**Results for crystals of two elements: elastic constant C11, bulk modulus and shear modulus**

The table below lists the elastic constant C11, bulk modulus and shear modulus of 11 crystals of two elements, as calculated with PBEsol in VASP.

| crystal | C11 (GPa) | bulk modulus (GPa) | shear modulus (GPa) |
|---|---|---|---|
| SO2 (P4_32_12) | 7.9 | 4 | 3.39 |
| K3As (P6_3/mmc) | 25.4 | 14 | 6.88 |
| MnCd2 (P4/mmm) | 113.4 | 62 | 29.06 |
| Zr3Hf (P-6m2) | 155.8 | 102 | 36.43 |
| Co3Ge (Cu3Au type) | 227.8 | 148 | 85.74 |
| ThRh3 (Cu3Au type) | 293.8 | 195 | 86.78 |
| MoN (wurtzite) | 320.2 | 280 | 58.35 |
| Co7Pt (Fm-3m) | 320.3 | 232 | 112.37 |
| Sc2O3 (R-3c) | 324.9 | 186 | 84.15 |
| Nb3W5 (Im-3m) | 451.3 | 270 | 113.73 |
| WMo (CsCl type) | 524.7 | 303 | 142.20 |

In general, a higher elastic constant C11 goes along with a higher shear modulus in these crystals, with some exceptions. One exception is MoN compared with Co3Ge. Although the elastic constant C11 of MoN is higher, at 320.2 GPa against 227.8 GPa, its shear modulus of 58.35 GPa is lower than the 85.74 GPa of Co3Ge. The tendency is broken by Sc2O3 and ThRh3 as well, since Sc2O3 has the higher elastic constant C11 (324.9 GPa against 293.8 GPa) while its shear modulus, 84.15 GPa, is lower than the 86.78 GPa of ThRh3. Looking at the shear modulus column, WMo stands at the top with 142.20 GPa, whereas SO2, at 3.39 GPa, has the lowest shear modulus of the table.